For 14 crystals that contain tellurium, I calculated the volume per atom, formation energy and density with PBEsol as implemented in the unnamed plane-wave code. The results are collected in the following table.

```
crystal        structure  volume per atom (Å³)  formation energy (eV/atom)  density (g/cm³)
Pb3Te2S             Cmcm                 30.97                      -0.388            8.121
ScInTe2             R-3m                 29.00                      -0.839            5.941
CdHg4Te4Se           R3m                 33.28                      -0.195            7.504
Li2Cu2TeO6          C2/m                 10.78                      -1.207            5.104
Mg4Zn2Te3S3           Cm                 26.10                      -0.884            3.748
MgGe2TeO6          Fm-3m                 11.73                      -1.181            5.567
FeTe2               Pnnm                 20.37                      -0.257            8.453
InTlTe5              I-4                 33.46                      -0.106            6.786
ZnHgSnTe3           Imm2                 35.06                      -0.116            6.058
Cd3Hg3Te3SeS2         Cm                 30.14                      -0.283            6.726
NaLiTe2             P3m1                 27.93                      -0.646            4.238
Hg4Te3S             Pmm2                 32.00                      -0.143            7.896
Sr2NiTeO6           Immm                 14.21                      -1.783            5.346
Ga2In2Te3Se         Fmm2                 27.61                      -0.310            6.245
```

The formation energy ranges from -1.783 eV/atom for Sr2NiTeO6 to -0.106 eV/atom for InTlTe5. There is a general tendency for the formation energy to be higher when the volume per atom is larger. For ScInTe2 and FeTe2, the trend is reversed: ScInTe2 has the larger volume per atom of the two (29.00 Å³ and 20.37 Å³), but the formation energy of ScInTe2 (-0.839 eV/atom) is lower than that of FeTe2 (-0.257 eV/atom). I find a mean formation energy of -1.390 eV/atom for the 3 crystals that contain oxygen, and -0.379 eV/atom for the rest. Whether all of these crystals can be prepared is not something these calculations show. Several exist only as hypothetical structures.